Calculations with LDA, carried out in SIESTA, provide the band gaps of the 8 crystals of space group I-42m that contain arsenic listed in the table below. The mean atomic mass requires no calculation. It is obtained from the formula of each crystal.

```
crystal,band gap (eV),mean atomic mass (u)
In4As3P,0.000,89.38
In4SbAsP2,0.000,89.74
Cu3AsSe4,0.000,72.68
Ga4As3N,0.209,64.71
AlGa6InAs8,0.637,72.47
Ga4SbAsP2,0.641,67.19
Al4SbAsP2,0.801,45.82
Ga4As3P,0.851,66.83
```

As one element is replaced by its heavier group neighbours (Al4SbAsP2 0.801 eV, Ga4SbAsP2 0.641 eV, In4SbAsP2 0.000 eV), the band gap declines steadily. In most cases, a higher mean atomic mass is accompanied by a smaller band gap. The tendency does not hold for Ga4SbAsP2 and Ga4As3N. The mean atomic mass is 67.19 u for Ga4SbAsP2 and 64.71 u for Ga4As3N, but the band gap of Ga4SbAsP2, 0.641 eV, is larger than the 0.209 eV of Ga4As3N. With values of 72.68 u and 72.47 u, Cu3AsSe4 and AlGa6InAs8 are nearly alike in mean atomic mass, whereas their band gap of 0.000 eV and 0.637 eV sets them clearly apart. Separating the 4 crystals that contain gallium from the remainder gives mean values of the band gap of 0.585 eV and 0.200 eV, respectively.